### Distance to the site's neighbours, maximum gap near the Fermi level, change in volume per atom and substitution energy across point defects in crystals that contain tin

The numbers below are calculated, not measured: distance to the site's neighbours, maximum gap near the Fermi level, change in volume per atom and substitution energy for 14 point defects in crystals that contain tin, obtained with r2SCAN in the unnamed plane-wave code.

| crystal | crystal structure | defect | mean distance to neighbours (Å) | max. gap near the Fermi level (eV) | change in volume (%) | substitution energy (eV) |
|---|---|---|---|---|---|---|
| Si3SnO8 | Immm | Ag-doped, cell of 48 atoms | 2.021 | 3.31 | 2.970 | 10.15 |
| Cu2ZnSnS4 | I-4 | Na-doped, cell of 32 atoms | 2.572 | 0.55 | 2.685 | −1.12 |
| SnO2 | P4_2/mnm | Ta-doped, cell of 24 atoms | 2.014 | 2.04 | 1.079 | −2.85 |
| GeSnSeS3 | C2/m | Cl-doped, cell of 24 atoms | 2.791 | 0.41 | 0.916 | −0.86 |
| SnPb2TeSe2 | Immm | Ga-doped, cell of 30 atoms | 3.084 | 0.32 | 0.742 | 0.23 |
| CoCu2SnS4 | I-42m | Fe-doped, cell of 32 atoms | 2.303 | 0.25 | 0.407 | −0.04 |
| BaAu2SnS4 | C222_1 | Bi-doped, cell of 32 atoms | 2.666 | 1.11 | 0.332 | 1.40 |
| Sc2Au2GeSn | P-4m2 | Mg-doped, cell of 24 atoms | 2.707 | 0.25 | −0.067 | 1.41 |
| Cu2ZnSnSe4 | I-4 | Sc-doped, cell of 40 atoms | 2.575 | 0.32 | −0.242 | −2.79 |
| HfSn3SeS7 | R3m | Ga-doped, cell of 48 atoms | 2.520 | 0.91 | −1.041 | 0.87 |
| BeAg2SnS4 | I-4 | Ge-doped, cell of 32 atoms | 2.246 | 1.53 | −1.765 | 0.15 |
| ZnSnP2 | I-42d | Cr-doped, cell of 32 atoms | 2.324 | 0.46 | −1.870 | 0.74 |
| SnS2 | Fd-3m | Pd-doped, cell of 24 atoms | 2.412 | 1.18 | −1.914 | 0.63 |
| Ba2SnO4 | I4/mmm | Si-doped, cell of 35 atoms | 1.864 | 3.27 | −3.248 | −1.92 |

Looking down the columns, crystals with a larger distance to the site's neighbours usually show a smaller maximum gap near the Fermi level. Compare Bi-doped BaAu2SnS4 with Fe-doped CoCu2SnS4. Although Bi-doped BaAu2SnS4 has the larger distance to the site's neighbours, 2.666 Å against 2.303 Å, its maximum gap near the Fermi level of 1.11 eV is larger than that of Fe-doped CoCu2SnS4, 0.25 eV.

Note on conventions: neutral defects only, and energies relative to the pure elements as the source or sink of atoms.